**Crystals of space group I-4: minimum optical phonon frequency and band gap**

Using the unnamed code at the r2SCAN level, we obtain the minimum optical phonon frequency and band gap for 11 crystals of space group I-4. The table below summarizes them. The mean atomic mass does not come from the calculations. It follows directly from the formula.

```
crystal     min. optical phonon at Γ (cm⁻¹)  band gap (eV)  mean atomic mass (u)
MgCdPb2P4                                56            0.3                    84
CuAu2PS4                                -32            0.6                    77
Zn4BeSe5                                 83            2.4                    67
GaCu2BSe4                                68            1.3                    65
AlCu2BSe4                                69            1.8                    60
CuAg2PS4                                 17            1.5                    55
TiZnCuAgS4                               59            0.8                    52
LiCdAgSiS4                               48            2.2                    48
LiGaSnS4                                102            2.8                    46
Zr2TiGeO8                               154            3.7                    36
Al4GaP5                                 143            1.9                    33
```

Crystals with a larger band gap mostly have a higher minimum optical phonon frequency as well. LiCdAgSiS4 and GaCu2BSe4 depart from the trend. With a band gap of 2.2 eV, LiCdAgSiS4 exceeds GaCu2BSe4 (1.3 eV), yet the minimum optical phonon frequency of LiCdAgSiS4, 48 cm⁻¹, is lower than that of GaCu2BSe4, 68 cm⁻¹. Among these crystals, Zr2TiGeO8 has the largest band gap, 3.7 eV, and MgCdPb2P4 the smallest, 0.3 eV.

We follow the usual convention and print imaginary phonon frequencies as negative values. Any such value tells us that the structure is unstable as it stands.